Point defects in crystals that contain yttrium compared by defect formation energy and maximum shift of a host atom

The table below lists the defect formation energy and maximum shift of a host atom of 11 point defects in crystals that contain yttrium, calculated with PET-OMat-S in UPET.

| crystal | crystal structure | defect | defect formation energy (eV) | max. shift of a host atom (Å) |
|---|---|---|---|---|
| YS | rock salt | N interstitial, cell of 33 atoms | -0.5 | 0.36 |
| YMg | P-6m2 | Mg-on-Y antisite (next to 12 Y), cell of 24 atoms | 0.0 | 0.06 |
| YMgAuPb | I-4m2 | Mg-on-Pb antisite, −1% biaxial strain in the (001) plane, cell of 32 atoms | 0.2 | 0.25 |
| Y3Hf3CoHg2 | Amm2 | Co-on-Hg antisite, cell of 27 atoms | 0.5 | 0.32 |
| YSc3AlN5 | Cm | N interstitial, cell of 31 atoms | 1.8 | 0.67 |
| Y2NiRu3 | R-3m | Ni vacancy, cell of 23 atoms | 2.0 | 0.06 |
| YNbO4 | P2/c | Y interstitial, cell of 25 atoms | 2.1 | 0.27 |
| LaYTa2O8 | C2 | Cu interstitial, cell of 25 atoms | 3.6 | 0.17 |
| YTaO4 | P2_1 | Y interstitial, cell of 25 atoms | 3.7 | 0.48 |
| YNiSb | half-Heusler | Sb vacancy, cell of 23 atoms | 4.4 | 0.13 |
| YIr2Si2 | P4/nmm | Ir-on-Y antisite, cell of 30 atoms | 4.4 | 0.13 |

No consistent pattern links the maximum shift of a host atom to the defect formation energy among these crystals.

The defect energies are for neutral defects, where atoms are exchanged with the pure elements.